Calculated gap between filled and empty levels and maximum atomic spin moment of point defects in crystals that contain silicon

In the table, 9 point defects in crystals that contain silicon are listed together with their gap between filled and empty levels and maximum atomic spin moment, obtained from r2SCAN calculations performed in GPAW 26.7.0.

| crystal | crystal structure | defect | gap between filled and empty levels (eV) | max. spin moment of an atom (μB) |
|---|---|---|---|---|
| SiGe5N8 | Pm | 20% Sb | 0.17 | 0.19 |
| SiC | P6_3mc | 3.12% O | 0.45 | 0.00 |
| ZrSi3O8 | Cmmm | Si vacancy (site 2 of 2), cell of 23 atoms | 0.00 | 0.49 |
| Si6GeC5 | P31m | 5.56% Bi | 0.00 | 0.10 |
| SiSn6O8 | F-43m | 8.33% Bi | 0.02 | 0.24 |
| Hf2TiSiO8 | Cmm2 | O vacancy (site 3 of 4), cell of 23 atoms | 0.47 | 0.73 |
| SiN2 | Pa-3 | Sb-doped, cell of 24 atoms | 0.22 | 0.21 |
| SiO2 | P3_121 | B-doped, cell of 27 atoms | 0.12 | 0.19 |
| ZnCdSiGeO6 | R3 | Al-doped, cell of 40 atoms | 0.00 | 0.06 |

When the gap between filled and empty levels is compared with the maximum atomic spin moment across the table, no systematic trend emerges.